## Calculated density, volume per atom and density of states near the Fermi level of crystals that contain platinum

We report calculated density, volume per atom and density of states near the Fermi level for 14 crystals that contain platinum. Calculations used PBE in the unnamed plane-wave code. Mean atomic masses are derived from the formulae and do not result from the calculations. With PBE, volumes come out slightly large and densities correspondingly slightly small.

```
crystal             mean atomic mass (u)  density (g/cm³)  volume per atom (Å³)  DOS within 0.2 eV of the Fermi level (states/eV per atom)
Ni4Pt (R-3m)                          86             11.7                12.170                                                      1.641
Co3PtSi3Ge (R3)                       66              9.0                12.201                                                      0.460
Ni2PdPt (Pmmm)                       105             13.0                13.341                                                      1.501
CoPtSi (P3m1)                         94             11.7                13.371                                                      0.629
NiPd3PtSi5 (P4mm)                     71              8.6                13.846                                                      0.375
NiPtIr2Si4 (Pm)                       94             10.9                14.291                                                      0.193
Fe2Co2Au3Pt (P4mm)                   127             14.4                14.631                                                      0.589
PtIrSi2 (Pmn2_1)                     111             12.4                14.877                                                      0.134
MnFePt6 (Fm-3m)                      160             17.7                15.049                                                      0.885
MnPt3 (Cu3Au type)                   160             17.5                15.150                                                      0.818
Al3CuPt (P3m1)                        68              7.1                15.788                                                      0.201
Li2PtSb (F-43m)                       83              8.5                16.083                                                      0.314
PtPb2 (I4/mcm)                       203             13.7                24.541                                                      0.539
Pt3Te4 (R-3m)                        157             10.5                24.706                                                      0.334
```

The highest density is found for MnFePt6, the lowest density for Al3CuPt. In most cases the density is higher where the mean atomic mass is higher. Pt3Te4 deviates from this trend: its mean atomic mass (157 u) exceeds that of Ni2PdPt (105 u), yet its density (10.5 g/cm³) is lower than that of Ni2PdPt (13.0 g/cm³). Density is the mean atomic mass divided by the volume per atom. For Pt3Te4 the volume per atom is 24.706 Å³, against 13.341 Å³ for Ni2PdPt, which makes Pt3Te4 less dense despite its heavier atoms. Despite similar mean atomic mass (160 u for MnPt3, 157 u for Pt3Te4), the density differs markedly: 17.5 g/cm³ against 10.5 g/cm³.